Table of calculated minimum direct gap and mean nearest-neighbour distance for films with (11-20) faces

We calculated the minimum direct gap and mean nearest-neighbour distance of 9 films with (11-20) faces using BLYP as implemented in SIESTA 5.4.2, and the results are collected in the following table.

| crystal | crystal structure | film | minimum direct gap (eV) | mean nearest-neighbour distance (Å) |
|---|---|---|---|---|
| WO3(11-20) | P6/mmm | 8.6 Å | 0.70 | 1.9442 |
| Al2PN(11-20) | P3m1 | 8.7 Å | 1.11 | 2.0152 |
| Li4CdP2(11-20) | R-3m | 6.6 Å | 0.94 | 2.4647 |
| CdS(11-20) | – | 8 Å, S at the surface | 1.87 | 2.5459 |
| Cd2SeS(11-20) | – | 8 Å, Se at the surface | 1.80 | 2.6019 |
| Cd2TeS(11-20) | – | 8 Å, Te at the surface | 1.83 | 2.6483 |
| CdHgTeS(11-20) | – | 9 Å, S at the surface | 0.69 | 2.6654 |
| CdHgTeSe(11-20) | – | 9 Å, Se at the surface | 0.77 | 2.7481 |
| HgCdTe2(11-20) | – | 9 Å, Te at the surface | 0.91 | 2.8560 |

The largest mean nearest-neighbour distance in the table is found for HgCdTe2(11-20), at 2.8560 Å, and the smallest for WO3(11-20), at 1.9442 Å. No systematic connection between the minimum direct gap and the mean nearest-neighbour distance is apparent in these data. WO3(11-20) and CdHgTeS(11-20) are almost equal in minimum direct gap, at 0.70 eV and 0.69 eV, but their mean nearest-neighbour distances of 1.9442 Å and 2.6654 Å are clearly distinct.